Maximum shift of a host atom and outward shift of the neighbours of point defects in crystals that contain strontium

These are calculated values, not measured ones: maximum shift of a host atom and outward shift of the neighbours for 11 point defects in crystals that contain strontium, computed with PBE using VASP.

| crystal | crystal structure | defect | max. shift of a host atom (Å) | mean outward shift of neighbours (Å) |
|---|---|---|---|---|
| Ba2SrTi3O9 | P4mm | Ba vacancy (site 2 of 2), cell of 29 atoms | 0.111 | 0.0 |
| BaSrHfTiO6 | F-43m | Sr-on-Hf antisite, cell of 40 atoms | 0.639 | 0.2 |
| SrHfMoO6 | F-43m | O vacancy, cell of 35 atoms | 0.490 | 0.1 |
| Sr2CaO3 | P-3m1 | Ca-on-Sr antisite, −2.4% biaxial strain in the (0001) plane, cell of 24 atoms | 0.064 | -0.1 |
| Sr2HfTiO6 | I4/m | Sr-on-Ti antisite, cell of 40 atoms | 0.690 | 0.2 |
| Sr2ZrHfO6 | P4/mbm | Zr-on-Hf antisite, cell of 40 atoms | 0.022 | 0.0 |
| Sr3P2O8 | R-3m | Sr vacancy (10-fold site), cell of 51 atoms | 0.387 | 0.1 |
| BaSr2Ti2SnO9 | P3m1 | Ti-on-Sr antisite (site 1 of 2), cell of 30 atoms | 0.475 | 0.0 |
| BaSrI2F2 | Imma | Ba-on-Sr antisite, cell of 24 atoms | 0.102 | 0.1 |
| Sr2TaAlO6 | Fm-3m | Al-on-Ta antisite, cell of 40 atoms | 0.079 | 0.0 |
| SrMg2FeH8 | P-3m1 | Fe-on-Mg antisite, cell of 36 atoms | 0.182 | -0.2 |

The Sr-on-Ti antisite in Sr2HfTiO6 has the largest maximum shift of a host atom in the table at 0.690 Å, and the Zr-on-Hf antisite in Sr2ZrHfO6 the smallest maximum shift of a host atom at 0.022 Å. There is a tendency for the outward shift of the neighbours to be larger where the maximum shift of a host atom is larger.

An exception to this is the Ti-on-Sr antisite in BaSr2Ti2SnO9 compared with the Ba-on-Sr antisite in BaSrI2F2. Its maximum shift of a host atom is larger (0.475 Å against 0.102 Å), and still its outward shift of the neighbours (0.0 Å) is smaller than that of the Ba-on-Sr antisite in BaSrI2F2 (0.1 Å). The mean maximum shift of a host atom is 0.479 Å among the 4 crystals that contain titanium and 0.189 Å among the others.